**Computed density, mean nearest-neighbour distance and formation energy for crystals of space group I-4m2 that contain nitrogen**

This table covers 6 crystals of space group I-4m2 that contain nitrogen. It shows the density, mean nearest-neighbour distance and formation energy of each. The values were computed with PET-OMat-S, using UPET 0.3.1.

```
crystal      density (g/cm³)  mean nearest-neighbour distance (Å)  formation energy (eV/atom)
Mg2BiSbN4               7.10                                 2.30                      0.0554
Al3Sb2N                 4.36                                 2.34                     -0.1210
Al2Ga3N5                4.90                                 1.93                     -0.8853
YScAl2Ga4N8             4.76                                 1.97                     -0.9003
LaMg2TaN4               6.73                                 2.19                     -0.9855
Sc2Al4GaBN8             3.64                                 1.85                     -1.1008
```

Mg2BiSbN4 has the highest formation energy in the table, at 0.0554 eV/atom. Sc2Al4GaBN8 has the lowest, at -1.1008 eV/atom. Crystals with a higher formation energy mostly have a larger mean nearest-neighbour distance as well. This is a tendency, not a strict rule. Al2Ga3N5 and LaMg2TaN4 go against this tendency. Al2Ga3N5 has the higher formation energy, -0.8853 eV/atom against -0.9855 eV/atom. Yet its mean nearest-neighbour distance is smaller, 1.93 Å against 2.19 Å. Split the table by whether the crystals contain gallium. The 3 that do have a mean formation energy of -0.9621 eV/atom. The rest have -0.3504 eV/atom.

Calculations of this kind do not show whether all of these crystals can be made. Some exist only on paper.